Using Quantum ESPRESSO, we computed the density, minimum direct gap and volume per atom of 8 crystals of space group P-3m1 at the PBEsol level. The results are listed in the table.

```
crystal     density (g/cm³)  minimum direct gap (eV)  volume per atom (Å³)
Y3C2I                  5.73                     0.20                20.178
Li2HfN2                7.45                     2.71                 9.823
ScGaN2                 5.75                     0.94                10.298
Li6Br3N                3.09                     2.02                15.896
Sc2GaN3                5.29                     1.95                10.556
Ga2InN3                7.86                     1.28                10.427
Cs2ScAgCl6             3.66                     2.80                28.625
ScAlCu2O4              4.87                     2.15                11.210
```

The density and the volume per atom are inversely correlated: where the density is higher, the volume per atom is usually smaller. Comparing Y3C2I and ScAlCu2O4 shows a deviation from this behaviour, since Y3C2I combines a higher density (5.73 g/cm³ against 4.87 g/cm³) with a volume per atom that is larger (20.178 Å³ against 11.210 Å³). Y3C2I has the larger volume per atom, yet it is denser than ScAlCu2O4. The reason is the mean atomic mass, 70 u for Y3C2I and 33 u for ScAlCu2O4, which rises by more than the volume does, and density is simply this mass divided by the volume per atom. Values of the density span the interval between 3.09 g/cm³, found for Li6Br3N, and 7.86 g/cm³, found for Ga2InN3.